The Fermi velocity, net spin moment per atom and volume per atom of crystals that contain manganese

Using VASP and r2SCAN, we obtained the Fermi velocity, net spin moment per atom and volume per atom of 16 crystals that contain manganese, listed in the table that follows.

<table>
<tr><th>crystal</th><th>mean Fermi velocity (×10⁵ m/s)</th><th>net moment per atom (μB)</th><th>volume per atom (Å³)</th></tr>
<tr><td>MnAg2Sn (Heusler)</td><td>8.844</td><td>1.08</td><td>18.5</td></tr>
<tr><td>MnPd2Sn (Heusler)</td><td>8.308</td><td>1.10</td><td>16.4</td></tr>
<tr><td>MnPtSb (half-Heusler)</td><td>8.151</td><td>1.38</td><td>20.0</td></tr>
<tr><td>MnGaPd2 (Heusler)</td><td>7.692</td><td>1.09</td><td>14.6</td></tr>
<tr><td>MnGaPt2 (Heusler)</td><td>7.515</td><td>1.09</td><td>14.8</td></tr>
<tr><td>MnPt (CsCl type)</td><td>7.362</td><td>2.33</td><td>15.1</td></tr>
<tr><td>MnBi (NiAs type)</td><td>6.987</td><td>1.98</td><td>24.3</td></tr>
<tr><td>MnHgSi (half-Heusler)</td><td>6.610</td><td>1.58</td><td>20.3</td></tr>
<tr><td>MnRu (CsCl type)</td><td>6.076</td><td>1.57</td><td>13.5</td></tr>
<tr><td>MnCo2Si (Heusler)</td><td>5.844</td><td>1.25</td><td>10.9</td></tr>
<tr><td>MnAl (CsCl type)</td><td>5.565</td><td>1.60</td><td>13.8</td></tr>
<tr><td>MnPt (R-3m)</td><td>5.160</td><td>2.18</td><td>15.1</td></tr>
<tr><td>MnIr (Cmmm)</td><td>4.591</td><td>2.10</td><td>14.4</td></tr>
<tr><td>MnGaNi2 (Heusler)</td><td>4.253</td><td>1.19</td><td>12.0</td></tr>
<tr><td>MnNiRhSi (F-43m)</td><td>4.016</td><td>1.21</td><td>12.4</td></tr>
<tr><td>Mn3Si (Cu3Au type)</td><td>1.998</td><td>2.17</td><td>12.6</td></tr>
</table>

Looking at the Fermi velocity, the largest value belongs to MnAg2Sn (8.844 ×10⁵ m/s) and the smallest to Mn3Si (1.998 ×10⁵ m/s). Crystals with a larger volume per atom tend to have a higher Fermi velocity as well, though not necessarily without exceptions. One exception is given by MnBi and MnPd2Sn: the volume per atom is larger for MnBi (24.3 Å³) than for MnPd2Sn (16.4 Å³), while the Fermi velocity is lower for MnBi (6.987 ×10⁵ m/s) than for MnPd2Sn (8.308 ×10⁵ m/s). For MnGaPd2 and MnIr the volume per atom is nearly the same, 14.6 Å³ and 14.4 Å³, whereas the Fermi velocity differs clearly: 7.692 ×10⁵ m/s for MnGaPd2 and 4.591 ×10⁵ m/s for MnIr. Replacing one element by the one below it in the same group does not shift the Fermi velocity the same way each time, as MnGaNi2 4.253 ×10⁵ m/s, MnGaPd2 7.692 ×10⁵ m/s, MnGaPt2 7.515 ×10⁵ m/s shows.